**Crystals of space group Fm-3m and their calculated formation energy, density and mean nearest-neighbour distance**

Listed below are the formation energy, density and mean nearest-neighbour distance of 7 crystals of space group Fm-3m, as calculated using SOGGA and the VASP 6.6.1 code. Unlike the other columns, the mean atomic mass is determined by the formula alone and is not a result of the calculations.

| crystal | formation energy (eV/atom) | density (g/cm³) | mean nearest-neighbour distance (Å) | mean atomic mass (u) |
|---|---|---|---|---|
| TaNb3 | -0.0019 | 10.95 | 2.8285 | 114.9 |
| Nb3W | -0.0327 | 11.43 | 2.7944 | 115.6 |
| Nb3Mo | -0.0619 | 9.32 | 2.7883 | 93.7 |
| Nb3Ru | -0.2080 | 9.79 | 2.7553 | 94.9 |
| Zr6AlSnC2 | -0.6201 | 6.57 | 2.4319 | 71.7 |
| Nb6AlSnC2 | -0.2352 | 7.71 | 2.3159 | 72.7 |
| Ba2LuRuO6 | -2.5287 | 7.75 | 2.1589 | 64.7 |

The mean nearest-neighbour distance is largest for TaNb3 (2.8285 Å) and smallest for Ba2LuRuO6 (2.1589 Å). The data suggest that the formation energy is generally higher in crystals whose mean nearest-neighbour distance is larger. Not all crystals follow this pattern. The mean nearest-neighbour distance is larger for Zr6AlSnC2 (2.4319 Å) than for Nb6AlSnC2 (2.3159 Å), whereas the formation energy of Zr6AlSnC2 (-0.6201 eV/atom) is lower than that of Nb6AlSnC2 (-0.2352 eV/atom).

These results do not imply that all of the crystals can be prepared. Calculations of this kind are silent on that question, and some of the structures are hypothetical.